Here you find 11 films with (010) faces that contain nitrogen with their minimum direct gap and ionisation energy, all calculated with HSE06 using VASP 6.6.1. For the structures themselves I relied on a prior relaxation with PBEsol.

```
crystal         crystal structure                   film  minimum direct gap (eV)  ionisation energy (eV)
Lu3InN4(010)                 C2/m                  8.3 Å                    1.266                   3.969
YScIn2N4(010)                   –  9 Å, Y at the surface                    2.921                   4.012
YSc2AlN4(010)                  Cm                  6.3 Å                    2.495                   4.225
ScAlN2(010)                  Pmmn                  8.7 Å                    2.341                   4.602
ScInN2(010)                  C2/m                  8.1 Å                    0.628                   4.650
AlBN2(010)                 Pmc2_1                 10.0 Å                    3.204                   5.982
TiSiN2O(010)                   Cc                  5.8 Å                    3.146                   6.069
Al2In2PN3(010)                 Cm                  3.5 Å                    3.220                   6.345
ZnGeN2(010)                Pna2_1                 16.0 Å                    2.950                   6.848
Zn2NCl(010)                Pna2_1                 10.9 Å                    3.575                   7.021
Si2N2O(010)                Cmc2_1                  5.5 Å                    4.204                   7.260
```

On the whole, minimum direct gap rises with ionisation energy in this table, though not in every case. Compare ScInN2(010) with YScIn2N4(010): with ionisation energy values of 4.650 eV and 4.012 eV, the ionisation energy of ScInN2(010) is higher. Its minimum direct gap, however, is smaller, at 0.628 eV against 2.921 eV.